Using r2SCAN in the unnamed code, we obtain the mean nearest-neighbour distance, electron affinity, surface energy and band gap of 13 films with (11-20) faces that contain phosphorus. The table below lists the results.

```
crystal             crystal structure    film  mean nearest-neighbour distance (Å)  electron affinity (eV)  surface energy (J/m²)  band gap (eV)
NaSnP(11-20)                   P6_3mc   3.9 Å                                 2.59                   2.975                   0.53           0.97
InP(11-20)                   wurtzite  10.4 Å                                 2.53                   3.861                   0.65           1.66
SrCaCu2P2(11-20)                P-3m1   6.0 Å                                 2.48                   3.221                   1.16           0.71
GaIn4P5(11-20)                    R3m   6.1 Å                                 2.47                   4.569                   0.76           0.90
Ga2In3As3P2(11-20)                R3m   6.2 Å                                 2.47                   4.564                   0.66           0.74
AlGaSbP(11-20)                    R3m   6.3 Å                                 2.43                   4.873                   0.66           0.41
Al2SbP(11-20)                    P3m1  10.2 Å                                 2.42                   3.880                   0.56           1.28
CdGeAsP(11-20)                    R3m   8.1 Å                                 2.40                   4.655                   0.28           0.37
Al3As2P(11-20)                   P3m1   6.0 Å                                 2.39                   4.990                   0.96           0.65
ZnAlPS(11-20)                     R3m  17.2 Å                                 2.31                   3.802                   0.79           2.24
In2PN(11-20)                     P3m1   7.8 Å                                 2.21                   4.550                   0.49           0.85
Al2In2P3N(11-20)                 P3m1   3.8 Å                                 2.20                   3.420                   0.63           2.38
InB3Sb2P2(11-20)                  R3m   7.4 Å                                 2.11                   4.354                   0.66           0.76
```

Al2In2P3N(11-20) has the largest band gap in the table, 2.38 eV, and CdGeAsP(11-20) has the smallest, 0.37 eV. In most cases, a crystal with a larger band gap has a smaller electron affinity. The tendency does not hold for GaIn4P5(11-20) and SrCaCu2P2(11-20). With 0.90 eV against 0.71 eV, GaIn4P5(11-20) has the larger band gap, yet its electron affinity is larger: 4.569 eV against 3.221 eV. Splitting the table, we find a mean band gap of 0.59 eV for the 3 crystals that contain arsenic and of 1.22 eV for the rest.